# Calculated values for crystals that contain magnesium: volume per atom and elastic constant C44

Collected below are the volume per atom and elastic constant C44 of 15 crystals that contain magnesium, obtained from PET-OMat-S calculations carried out with UPET.

| crystal | structure | volume per atom (Å³) | C44 (GPa) |
|---|---|---|---|
| Mg3PCl3 | Pm-3m | 20.6 | 35 |
| MgCuO2 | P3m1 | 11.3 | 71 |
| YMg | CsCl type | 27.4 | 40 |
| MgCuN | half-Heusler | 11.3 | 0 |
| MgV2C2 | P4mm | 14.3 | 4 |
| MgAuPd2 | P4_2/mmc | 16.3 | 77 |
| Mg3Cd4HgSe4S4 | P3m1 | 26.9 | 14 |
| Mg4ZnCd3Te8 | R3m | 34.5 | 11 |
| Mg3Sc | Cu3Au type | 23.0 | 37 |
| MgCd2Te2Se | P3m1 | 33.4 | 12 |
| MgCu2 | P6/mmm | 14.5 | 27 |
| MgSnS2 | P4/mmm | 21.9 | 24 |
| Mg3Pt3As4 | P-43m | 21.6 | 12 |
| MgAg | CsCl type | 18.5 | 47 |
| MgPbBi2 | P4/mmm | 29.7 | 9 |

No clear relation between elastic constant C44 and volume per atom emerges from this table. No crystal in the table exceeds MgAuPd2 in elastic constant C44 (77 GPa), and none falls below MgCuN (0 GPa).